This table contains 7 films with (11-20) faces and their work function and density of states near the Fermi level, each calculated with r2SCAN+D3(BJ) in VASP 6.6.1. Structural relaxation preceded these calculations and was carried out with PBEsol.

```
crystal	crystal structure	film	work function (eV)	DOS within 0.2 eV of the Fermi level (states/eV per atom)
Ba3NaN(11-20)	P6_3/mmc	8.3 Å	2.58	0.94
In6Sb4As5P5(11-20)	–	10 Å, Sb at the surface	4.79	0.61
Sr2N(11-20)	R-3m	5.7 Å	2.23	0.59
In2AsP(11-20)	–	10 Å, In at the surface	4.65	0.50
InSb2P3(11-20)	P-6m2	9.2 Å	4.42	0.28
GaInSbN(11-20)	R3m	9.7 Å	4.36	0.09
AlInSbN(11-20)	P3m1	9.7 Å	4.47	0.09
```

No consistent relation between the density of states near the Fermi level and the work function is apparent here.